Calculated maximum shift of a host atom, gap between filled and empty levels and outward shift of the neighbours of point defects in crystals that contain indium

We calculate the maximum shift of a host atom, gap between filled and empty levels and outward shift of the neighbours of 8 point defects in crystals that contain indium. We use r2SCAN and run the calculations in VASP. The table below shows the results.

```
crystal	crystal structure	defect	max. shift of a host atom (Å)	gap between filled and empty levels (eV)	mean outward shift of neighbours (Å)
Ga3In2N5	R3m	N vacancy (site 2 of 5), cell of 29 atoms	0.294	0.000	-0.02
AlInCdTe4	I-4	Al-on-In antisite, cell of 35 atoms	0.168	1.887	-0.17
Al4GaInAs6	C222	As vacancy (next to 2 Al, 1 Ga and 1 In), cell of 23 atoms	0.956	0.000	-0.15
AlIn3SbP3	R3m	P-on-Al antisite, cell of 32 atoms	0.231	0.000	0.02
Al2GaInO6	R3	Ga-on-In antisite, cell of 40 atoms	0.158	3.977	-0.11
In3Sb2P	Imm2	P-on-Sb antisite, cell of 30 atoms	0.218	0.035	-0.20
GaInAsP	Pm	Ga vacancy (site 2 of 3), cell of 23 atoms	0.255	0.000	-0.20
In2AsP	R3m	As-on-P antisite, cell of 28 atoms	0.062	0.466	0.06
```

Group the crystals. Those that contain phosphorus (4 of them) average 0.125 eV in gap between filled and empty levels. The remaining ones average 1.466 eV. The maximum shift of a host atom and the gap between filled and empty levels tend to move in opposite directions. A larger maximum shift of a host atom usually goes with a smaller gap between filled and empty levels. The As-on-P antisite in In2AsP has a maximum shift of a host atom of 0.062 Å and a gap between filled and empty levels of 0.466 eV. The Al-on-In antisite in AlInCdTe4 has a larger maximum shift of a host atom, 0.168 Å. Its gap between filled and empty levels, 1.887 eV, is nonetheless larger. This pair goes against the trend.